Here we give the minimum direct gaps of 10 crystals of three elements. The values come from SCAN calculations in GPAW. Before these calculations, all structures had been relaxed with PBEsol. The mean atomic mass is not a calculated result. It follows from the formula.

| crystal | mean atomic mass (u) | minimum direct gap (eV) |
|---|---|---|
| LiAlS2 (Pmmm) | 24.51 | 0.947 |
| MgAs2O6 (P4_2/mnm) | 30.02 | 1.141 |
| Al2HgS4 (I-4) | 54.68 | 2.654 |
| MnZnO3 (I4/mcm) | 33.66 | 1.373 |
| LiTi2N3 (Cmcm) | 24.12 | 0.153 |
| AlAgO2 (P6_3/mmc) | 41.71 | 3.137 |
| PbTiO3 (P4mm) | 60.61 | 2.642 |
| Li3InN2 (I4_1/amd) | 27.28 | 0.362 |
| AlAuO2 (P6_3/mmc) | 63.99 | 1.892 |
| Si14GeSn (P-42m) | 36.53 | 0.523 |

The minimum direct gap and the mean atomic mass tend to rise together. A larger minimum direct gap usually comes with a higher mean atomic mass. Compare AlAgO2 and AlAuO2: minimum direct gap 3.137 eV and 1.892 eV, mean atomic mass 41.71 u and 63.99 u. Here the crystal with the larger minimum direct gap has the lower mean atomic mass, against the trend.

The minimum direct gap ranges from 0.153 eV for LiTi2N3 to 3.137 eV for AlAgO2. Of the crystals here, 3 contain lithium. For them the mean minimum direct gap is 0.487 eV, against 1.909 eV for the others.